Calculations with PBEsol in the unnamed plane-wave code give the mean nearest-neighbour distance, surface energy and net spin moment per atom of 13 films that contain chromium, collected in the table.

```
crystal          crystal structure    film  mean nearest-neighbour distance (Å)  surface energy (J/m²)  net moment per atom (μB)
CrB(001)                      Cmcm  14.5 Å                               1.9410                    4.3                       0.1
TaCrN2(010)                     Cm   6.2 Å                               1.9323                    1.5                       0.2
Hf2CrCN2(11-20)               P3m1   9.5 Å                               2.0595                    3.1                       0.2
CrB2(10-11)                 P6/mmm   3.9 Å                               1.8157                    2.1                       0.2
TiCrO4(100)                 Pmn2_1   4.4 Å                               1.7438                    1.3                       0.3
Ti3Cr2N5(100)                 C2/m  12.6 Å                               1.9821                    2.6                       0.4
TiCr2S4(001)                  C2/m   5.3 Å                               2.3127                    0.4                       0.5
TaCrO4(100)                 Pmn2_1   4.5 Å                               1.8217                    1.6                       0.5
CsCrS2(11-20)                 R-3m   5.5 Å                               2.5454                    0.4                       0.5
LuCrO3(100)                   Pnma   8.2 Å                               1.9616                    1.7                       0.6
CsCrCl3(010)                  C2/m  10.7 Å                               2.5783                    0.2                       0.8
VCr2As2I2(001)                C2/m   6.1 Å                               2.5666                    0.1                       1.3
CrTe(11-20)              NiAs type   4.0 Å                               2.6648                    0.5                       1.7
```

- At the extremes of mean nearest-neighbour distance lie CrTe(11-20), with 2.6648 Å, and TiCrO4(100), with 1.7438 Å.
- Crystals with a larger mean nearest-neighbour distance tend to have a larger net spin moment per atom as well.
- Compared with TaCrO4(100), Hf2CrCN2(11-20) has a larger mean nearest-neighbour distance, 2.0595 Å against 1.8217 Å, and nevertheless a smaller net spin moment per atom, 0.2 μB against 0.5 μB.
- CsCrS2(11-20) and VCr2As2I2(001) have nearly the same mean nearest-neighbour distance (2.5454 Å and 2.5666 Å) but clearly different net spin moments per atom (0.5 μB and 1.3 μB).